Computed outward shift of the neighbours and defect formation energy for zinc vacancies

Calculated values, SevenNet-0 in SevenNet: outward shift of the neighbours and defect formation energy for 17 zinc vacancies, one row per crystal.

| crystal | crystal structure | defect | mean outward shift of neighbours (Å) | defect formation energy (eV) |
|---|---|---|---|---|
| ZnCdO2 | P3m1 | Zn vacancy (site 2 of 2), cell of 31 atoms | 0.286 | 4.92 |
| ZnAu | CsCl type | Zn vacancy, cell of 31 atoms | -0.102 | -0.09 |
| HfZn2GeO6 | R3 | Zn vacancy (site 2 of 2), cell of 39 atoms | 0.130 | 4.19 |
| Zn2TeSe | P3m1 | Zn vacancy (next to 3 Se and 1 Te), cell of 35 atoms | -0.053 | 1.60 |
| MgZnO2 | P3m1 | Zn vacancy (site 2 of 3), cell of 35 atoms | 0.299 | 5.41 |
| Mg4ZnO5 | R-3m | Zn vacancy, cell of 39 atoms | 0.082 | 4.42 |
| Zn5TeC2 | P-62m | Zn vacancy (site 2 of 2), −2% biaxial strain in the (0001) plane, cell of 23 atoms | 0.078 | 1.34 |
| Mg2ZnCuO4 | P-6m2 | Zn vacancy, cell of 31 atoms | 0.136 | 2.78 |
| Mg2ZnO3 | P2_1/m | Zn vacancy, cell of 23 atoms | 0.094 | 4.84 |
| ZnCO3 | R-3c | Zn vacancy, cell of 39 atoms | 0.133 | 5.06 |
| Zn2Al3GaO8 | Cm | Zn vacancy (site 2 of 2), cell of 27 atoms | 0.116 | 5.23 |
| Mg2Zn3S5 | R3m | Zn vacancy (site 2 of 3), cell of 29 atoms | 0.054 | 3.77 |
| MgZnSiO4 | Imma | Zn vacancy, cell of 27 atoms | 0.075 | 4.27 |
| Mg7Zn | P-6m2 | Zn vacancy, cell of 47 atoms | 0.043 | 0.65 |
| ZnGa2O4 | spinel | Zn vacancy, cell of 27 atoms | 0.092 | 6.24 |
| Mg2ZnCdO4 | R-3m | Zn vacancy, cell of 31 atoms | 0.123 | 4.38 |
| TiZn | CsCl type | Zn vacancy, cell of 31 atoms | -0.120 | 1.50 |

As a rough rule, a higher defect formation energy comes with a larger outward shift of the neighbours in these crystals. One exception is the Zn vacancy in ZnGa2O4: its defect formation energy is higher than that of the Zn vacancy in Mg2ZnCuO4 (6.24 eV against 2.78 eV), yet its outward shift of the neighbours is smaller (0.092 Å against 0.136 Å). Similar defect formation energy, different outward shift of the neighbours: the Zn vacancy in ZnCdO2 has 4.92 eV and 0.286 Å, the Zn vacancy in Mg2ZnO3 has 4.84 eV and 0.094 Å. The outward shift of the neighbours of the Zn vacancy in MgZnO2, 0.299 Å, is the largest outward shift of the neighbours here, while that of the Zn vacancy in TiZn, -0.120 Å, is the smallest outward shift of the neighbours. The 11 crystals that contain oxygen have a mean outward shift of the neighbours of 0.142 Å, the others one of -0.017 Å.

These are neutral defects, and their energies assume atoms are exchanged with the pure elements.